In the table, 12 crystals of space group P-3m1 are listed together with their volume per atom, density of states near the Fermi level and formation energy, obtained from PBEsol calculations performed in VASP.

| crystal | volume per atom (Å³) | DOS within 0.2 eV of the Fermi level (states/eV per atom) | formation energy (eV/atom) |
|---|---|---|---|
| TaV | 15.839 | 1.57 | 0.3610 |
| PtRu5 | 13.646 | 1.03 | 0.0767 |
| Co2Cu | 10.680 | 0.76 | 0.0745 |
| Na2PtGeO4 | 14.151 | 0.51 | -0.8686 |
| V2N3 | 8.312 | 0.47 | -1.0073 |
| Ti2WN3 | 9.518 | 0.47 | -1.3451 |
| Cu2Pt | 12.844 | 0.36 | -0.0945 |
| Al3Cu | 14.756 | 0.33 | -0.0323 |
| Au3P | 17.691 | 0.30 | 0.1999 |
| Cu2Ag | 13.317 | 0.29 | 0.1125 |
| AgAuPd2Sn2 | 17.604 | 0.28 | -0.3127 |
| MgSc2C2 | 13.114 | 0.06 | -0.1738 |

The formation energies and densities of states near the Fermi level in the table show no consistent connection.